## Band gaps for a set of crystals that contain chlorine

The table below lists the band gaps of 10 crystals that contain chlorine, calculated with r2SCAN in GPAW. The mean atomic mass is not a product of the calculations. It is fixed by the chemical formula.

| crystal | structure | mean atomic mass (u) | band gap (eV) |
|---|---|---|---|
| Bi2Se2ICl | Pmn2_1 | 123 | 1.789 |
| TlCl | CsCl type | 120 | 2.441 |
| AuCl | I4_1/amd | 116 | 2.095 |
| RbTlCl3 | Fm-3m | 79 | 1.141 |
| CsW3Cl9 | P-3 | 77 | 0.000 |
| CsTlSnCl6 | F-43m | 74 | 3.089 |
| BaSr2Cl6 | P-6 | 58 | 5.119 |
| K2CuPbCl6 | Fm-3m | 56 | 0.000 |
| KCl | rock salt | 37 | 5.845 |
| BCl3 | P6_3/m | 29 | 1.538 |

Within this set, the mean atomic mass shows no evident dependence on the band gap.